## Calculated band gaps of crystals of space group P-4m2

The band gaps given here for 13 crystals of space group P-4m2 are calculated values, obtained with MS2 in GPAW 26.7.0. Before the present calculations, all structures had been relaxed using PBEsol. The mean atomic mass is not a result of the calculations but follows from the chemical formula.

| crystal | mean atomic mass (u) | band gap (eV) |
|---|---|---|
| SiSnC2 | 42.7 | 1.24 |
| Zn2SeS | 60.4 | 2.01 |
| NaLiHgTe2 | 97.1 | 0.71 |
| ScInN2 | 46.9 | 1.33 |
| GaAlN2 | 31.2 | 3.06 |
| GaAlAs2 | 61.6 | 1.48 |
| YNbO4 | 41.0 | 2.04 |
| SiGeSn6 | 101.6 | 0.00 |
| Cd2SeS | 84.0 | 1.13 |
| Ga3InSb2P6 | 62.8 | 0.00 |
| GaInN2 | 53.1 | 0.34 |
| AlInP2 | 50.9 | 1.89 |
| Hg2SeS | 128.1 | 0.00 |

The band gap decreases at every step of the series Zn2SeS 2.01 eV, Cd2SeS 1.13 eV, Hg2SeS 0.00 eV, in which a single element moves down its group. A general tendency is observed for the band gap to fall as the mean atomic mass rises. An exception is formed by Zn2SeS and SiSnC2: Zn2SeS has the higher mean atomic mass (60.4 u against 42.7 u), yet its band gap is larger (2.01 eV against 1.24 eV). GaAlAs2 and Ga3InSb2P6 are nearly alike in mean atomic mass (61.6 u and 62.8 u) yet differ clearly in band gap (1.48 eV and 0.00 eV). Averaged over the 3 crystals that contain aluminium, the band gap is 2.14 eV, compared with 0.88 eV for the rest of the table.